# Calculated mean nearest-neighbour distance, lattice parameter c and lattice parameter b for crystals of space group Pbca

We look at 6 crystals of space group Pbca. Their mean nearest-neighbour distance, lattice parameter c and lattice parameter b were calculated with LDA. The code was VASP.

| crystal | mean nearest-neighbour distance (Å) | c (Å) | b (Å) |
|---|---|---|---|
| PdS2 | 2.155 | 6.9779 | 5.5286 |
| SnSe2 | 2.578 | 7.2158 | 6.8105 |
| ZnSb | 2.604 | 7.9907 | 7.5881 |
| MgSb | 2.803 | 8.3747 | 8.3955 |
| HgSb | 2.751 | 8.3975 | 8.1023 |
| CdSb | 2.773 | 8.4689 | 8.1576 |

The ranking by lattice parameter b follows the ranking by mean nearest-neighbour distance exactly. No crystal is out of place. The largest mean nearest-neighbour distance in the table belongs to MgSb. The smallest belongs to PdS2.